Computed outward shift of the neighbours and maximum shift of a host atom of point defects in crystals that contain molybdenum

For 13 point defects in crystals that contain molybdenum, the table gives the outward shift of the neighbours and maximum shift of a host atom that VASP yields at the PBE+D3(BJ) level.

| crystal | crystal structure | defect | mean outward shift of neighbours (Å) | max. shift of a host atom (Å) |
|---|---|---|---|---|
| NbMo3SeS7 | P3m1 | Nb-on-Mo antisite (site 2 of 3), cell of 36 atoms | 0.033 | 0.04 |
| W3MoTe4S4 | Pm | S vacancy (site 4 of 4), cell of 23 atoms | 0.091 | 0.15 |
| TiPtMo2S8 | P3m1 | S vacancy (site 6 of 8), cell of 35 atoms | 0.021 | 0.09 |
| NbMoSe2S2 | P3m1 | S-on-Mo antisite, cell of 24 atoms | 0.082 | 0.12 |
| W2Mo2TeSe7 | Pm | Se-on-W antisite (next to 5 Se and 1 Te), cell of 24 atoms | 0.116 | 0.23 |
| VW2MoS8 | Pmm2 | V-on-W antisite (site 1 of 2), cell of 24 atoms | −0.053 | 0.05 |
| TaMoSe2S2 | P-6m2 | Se-on-S antisite, cell of 24 atoms | 0.029 | 0.03 |
| WMoO4 | P-6m2 | O vacancy (next to 3 W), cell of 23 atoms | −0.015 | 0.02 |
| Mo2Se3S | P3m1 | Mo vacancy (next to 3 S and 3 Se), cell of 23 atoms | −0.031 | 0.11 |
| Mo3SnS8 | P-6m2 | S vacancy (site 3 of 4), cell of 35 atoms | 0.025 | 0.12 |
| W2Mo2Se5S3 | P3m1 | S-on-Mo antisite (next to 6 Se), cell of 36 atoms | 0.138 | 0.24 |
| Mo2TeSe3 | P-3m1 | Te vacancy, cell of 35 atoms | −0.057 | 0.06 |
| HfMoS4 | P-6m2 | S vacancy (next to 3 Hf), cell of 23 atoms | 0.187 | 0.42 |

The S vacancy in HfMoS4 shows the largest outward shift of the neighbours in the table (0.187 Å), while the Te vacancy in Mo2TeSe3 shows the smallest (−0.057 Å). A larger outward shift of the neighbours tends to go with a larger maximum shift of a host atom in this set. One exception involves the Nb-on-Mo antisite in NbMo3SeS7 and the Mo vacancy in Mo2Se3S. The outward shift of the neighbours of the Nb-on-Mo antisite in NbMo3SeS7 is larger (0.033 Å against −0.031 Å), but its maximum shift of a host atom is smaller (0.04 Å against 0.11 Å).